Calculated density, minimum direct gap and volume per atom are given below for 7 crystals that contain magnesium. All values were obtained with GAM using VASP.

| crystal | structure | density (g/cm³) | minimum direct gap (eV) | volume per atom (Å³) |
|---|---|---|---|---|
| SrMg2O3 | Immm | 4.005 | 3.344 | 12.732 |
| MgO2 | Pa-3 | 3.193 | 4.258 | 9.759 |
| BaMg2O3 | Immm | 4.694 | 3.353 | 13.791 |
| MgPbP2 | I-42d | 4.534 | 0.657 | 26.870 |
| Mg3AsN | Pm-3m | 3.456 | 0.382 | 15.554 |
| MgSiN2 | I-42d | 3.124 | 4.035 | 10.684 |
| MgHF | P4/nmm | 2.467 | 1.644 | 9.940 |

- The density ranges from 2.467 g/cm³ for MgHF to 4.694 g/cm³ for BaMg2O3.
- On the whole, the volume per atom tends to be larger where the density is higher.
- SrMg2O3 does not follow this pattern: its density is higher than that of Mg3AsN (4.005 g/cm³ against 3.456 g/cm³), yet its volume per atom is smaller (12.732 Å³ against 15.554 Å³).
- To obtain the density, divide the mean atomic mass by the volume per atom. If these are in u and Å³, multiply by 1.6605 to express it in g/cm³.